### Surface energy and mean nearest-neighbour distance of films with (0001) faces that contain oxygen

Using MACE with MACE-MPA-0, we obtained the surface energy and mean nearest-neighbour distance of 8 films with (0001) faces that contain oxygen, listed below.

| crystal | crystal structure | film | surface energy (J/m²) | mean nearest-neighbour distance (Å) |
|---|---|---|---|---|
| AlGaO3(0001) | R-3 | 4.5 Å | 1.08 | 1.8227 |
| Lu2O3(0001) | P-3m1 | 11.5 Å | 0.70 | 2.2191 |
| ZnSnO3(0001) | R-3 | 9.5 Å | 0.48 | 2.0001 |
| TiZnO3(0001) | R-3 | 9.2 Å | 0.63 | 1.9065 |
| MgGeO3(0001) | R-3 | 9.2 Å | 1.02 | 1.9127 |
| Cu3AgO2(0001) | R-3m | 6.1 Å | 0.29 | 1.9256 |
| SnO2(0001) | P3_221 | 8.5 Å | 0.30 | 1.9727 |
| Gd2O3(0001) | P-3m1 | 11.9 Å | 0.79 | 2.3198 |

The surface energy does not follow the mean nearest-neighbour distance in any obvious way here.